The table below gives the distance to the site's neighbours and change in volume per atom of 17 point defects in crystals that contain yttrium. All values were obtained from MACE-MPA-0+D3(BJ) calculations carried out in MACE 0.3.16.

```
crystal     crystal structure                                         defect  mean distance to neighbours (Å)  change in volume (%)
LaYAl2O6                  R32                     Pb-doped, cell of 40 atoms                           2.1412                 4.852
YScAl2N4                 R-3m                      S-doped, cell of 32 atoms                           2.4032                 3.418
KYI2F2                    R3m                     Te-doped, cell of 24 atoms                           3.2225                 2.613
Y2Sc3In2N7               Imm2                     Pb-doped, cell of 28 atoms                           2.4575                 2.262
KYS2                     R-3m                                       12.5% As                           2.8417                 2.213
YAl2InN4                 P3m1  25% O, +3% biaxial strain in the (0001) plane                           2.2555                 1.970
Y2Si2O7                  C2/m                                       16.7% Al                           1.7565                 1.868
BaYCuS3                  Cmcm                     Ag-doped, cell of 36 atoms                           2.5225                 0.948
LaY2AlO6                   R3                                        8.33% N                           2.2369                 0.895
YVO4                 I4_1/amd                     Ti-doped, cell of 36 atoms                           1.8190                 0.572
YGa4InN6                 P3m1                      C-doped, cell of 36 atoms                           2.0512                 0.555
Y2NiPdBi2                 R3m                     Cu-doped, cell of 24 atoms                           2.8425                 0.410
La2Lu2Y2O9               P3m1                      F-doped, cell of 45 atoms                           2.3545                 0.188
YSc4N5                   C2/m                     Sn-doped, cell of 30 atoms                           2.2719                −0.036
YAlGaN3                    Cm                                       16.7% Zr                           2.1421                −1.022
YTaO4                    P2/c                                       12.5% Hf                           2.2383                −1.803
NaYS2                    R-3m                                         25% Cd                           2.7917                −2.829
```

The data show no consistent trend linking the distance to the site's neighbours to the change in volume per atom. The largest distance to the site's neighbours in the table is that of Te-doped KYI2F2 (3.2225 Å), and the smallest is that of Y2Si2O7 with 16.7% Al (1.7565 Å). Of the crystals in the table, 6 contain oxygen. Their mean distance to the site's neighbours is 2.0911 Å, whereas the remaining crystals average 2.5275 Å.